# Table of layer spacing, mean nearest-neighbour distance and ionisation energy for sheets that contain oxygen

VASP calculations with rev-vdW-DF2 gave the layer spacing, mean nearest-neighbour distance and ionisation energy of the 15 sheets that contain oxygen in the table.

```
crystal                   form  layer spacing (Å)  mean nearest-neighbour distance (Å)  ionisation energy (eV)
B2O3                  3 layers              3.050                                1.374                   7.332
SnSO4                 2 layers              4.301                                1.611                   8.305
NiPO3                 2 layers              5.177                                1.674                   7.289
V2Sn3O8               2 layers              6.704                                1.834                   5.807
NiO2                  2 layers              4.355                                1.876                   8.245
AlClO                 2 layers              7.815                                2.016                   7.996
PtO2                  2 layers              4.139                                2.046                   7.203
WO2      turned 180°, O over W              5.059                                2.051                   6.494
ZnPtO2                2 layers              6.218                                2.059                   5.908
HfSnO3                2 layers              6.887                                2.102                   5.215
Sn2PbO3               2 layers              5.014                                2.221                   4.671
SnPb2O3               2 layers              5.093                                2.256                   4.211
SnPbO2                4 layers              5.038                                2.273                   4.940
Bi2S2O                2 layers             13.986                                2.515                   5.287
BiIO                  2 layers              9.264                                2.699                   6.451
```

A higher ionisation energy generally goes with a smaller mean nearest-neighbour distance here, though not in every case. The tendency fails for BiIO compared with HfSnO3. Its ionisation energy is higher (6.451 eV against 5.215 eV), but its mean nearest-neighbour distance is larger (2.699 Å against 2.102 Å). Likewise, PtO2 has a higher ionisation energy than V2Sn3O8 (7.203 eV vs. 5.807 eV), while its mean nearest-neighbour distance is larger (2.046 Å vs. 1.834 Å). The highest ionisation energy belongs to SnSO4, at 8.305 eV, and the lowest ionisation energy to SnPb2O3, at 4.211 eV.